Calculations with PBE in FLEUR supply the band gaps of 14 crystals that contain oxygen, and the table collects the results. Before these calculations, the crystal structures had been relaxed with a different method, namely PBEsol. The mean atomic mass requires no calculation of the crystal at all, since it follows from the formula.

| crystal | structure | mean atomic mass (u) | band gap (eV) |
|---|---|---|---|
| HfGeO4 | I4_1/a | 52.5 | 4.329 |
| TiFe2BiO6 | R3 | 46.5 | 0.000 |
| CuO | P4_2/mmc | 39.8 | 0.000 |
| Sr2RuSnO6 | I4/m | 49.1 | 0.000 |
| Nb4P2O | P-6m2 | 64.2 | 0.000 |
| ScAl3O6 | P-3m1 | 22.2 | 4.187 |
| LaY3O6 | Cm | 50.2 | 4.095 |
| HfVO4 | P4/mmm | 48.9 | 0.000 |
| HfTiSn2O6 | P4/mmm | 56.0 | 1.149 |
| ScAl2FeO6 | P-3m1 | 25.1 | 0.239 |
| BaSrZrHfO6 | F-43m | 59.1 | 3.508 |
| MgO | P4_2/mnm | 20.2 | 3.494 |
| ScGaCu2O4 | P-6m2 | 38.2 | 0.960 |
| Sr2WO4 | I4/mmm | 60.4 | 0.000 |

In this table, the band gap and the mean atomic mass show no clear relation to each other. A close similarity in band gap does not guarantee one in mean atomic mass. BaSrZrHfO6 (3.508 eV) and MgO (3.494 eV) are a case in point, with a mean atomic mass of 59.1 u and 20.2 u.

These calculations cannot tell us whether each of the crystals can be made, and some of them have so far existed only on paper.